Outward shift of the neighbours and maximum shift of a host atom across silicon vacancies

Here are 9 silicon vacancies, each with its outward shift of the neighbours and maximum shift of a host atom as calculated with Tersoff in LAMMPS 22 Jul 2025.

```
crystal,crystal structure,defect,mean outward shift of neighbours (Å),max. shift of a host atom (Å)
SiGe,Pmc2_1,"Si vacancy (next to 2 Ge and 2 Si), cell of 23 atoms",-0.51,1.82
SiO2,C222_1,"Si vacancy, cell of 35 atoms",-0.22,1.02
Si7C,P-4m2,"Si vacancy (site 1 of 4), cell of 31 atoms",0.10,0.10
Si2Ge,I-4m2,"Si vacancy (next to 4 Ge), cell of 29 atoms",0.13,0.13
Si11Ge3,R3m,"Si vacancy (site 7 of 11), cell of 41 atoms",0.14,0.25
SiGe5,I-4m2,"Si vacancy, cell of 29 atoms",0.15,0.15
Si5Ge3,Cm,"Si vacancy (site 5 of 5), cell of 31 atoms",0.16,0.26
Si3Ge,R3m,"Si vacancy (next to 3 Ge and 1 Si), +1% biaxial strain in the (0001) plane, cell of 51 atoms",0.18,0.26
Si5Ge,I-4m2,"Si vacancy (site 2 of 3), cell of 29 atoms",0.22,0.24
```

The range of maximum shift of a host atom runs from 0.10 Å for the Si vacancy in Si7C up to 1.82 Å for the Si vacancy in SiGe. There is no obvious link between the maximum shift of a host atom and the outward shift of the neighbours here.